## Volume per atom and density for crystals of space group P6/mmm

For a first look at crystals of space group P6/mmm, the table shows the volume per atom and density of 17 of them, as calculated with PET-MAD-S 1.6 in UPET 0.3.1. The mean atomic mass is worked out from the formula, not from the calculations.

```
crystal  mean atomic mass (u)  volume per atom (Å³)  density (g/cm³)
MgCdC12                    20                  11.8            2.819
ZrBe5                      23                  10.4            3.635
ScB2                       22                  10.0            3.668
KAs4IO6                    47                  18.7            4.149
BaP2                       66                  24.6            4.481
SiSb                       75                  22.7            5.472
NbP2                       52                  14.8            5.809
LaB2                       54                  13.7            6.500
GaSb                       96                  24.1            6.588
ZrNb3B8                    38                   9.5            6.623
SnSb                      120                  28.2            7.092
YCd2                      105                  24.2            7.185
CsAu2                     176                  33.3            8.756
PdSn                      113                  20.7            9.016
LuB2                       66                  11.0            9.869
LaHg2                     180                  26.5           11.270
Hg                        201                  27.2           12.247
```

The volume per atom runs from 9.5 Å³ for ZrNb3B8 up to 33.3 Å³ for CsAu2. There is a tendency here: a larger volume per atom usually goes along with a higher mean atomic mass. BaP2 and PdSn go against this. With 24.6 Å³, BaP2 has the larger volume per atom (for PdSn it is 20.7 Å³), but the mean atomic mass of BaP2, 66 u, is lower than that of PdSn, 113 u. If you take only the 4 crystals that contain boron, their volume per atom averages 11.1 Å³, compared with 22.1 Å³ for the rest.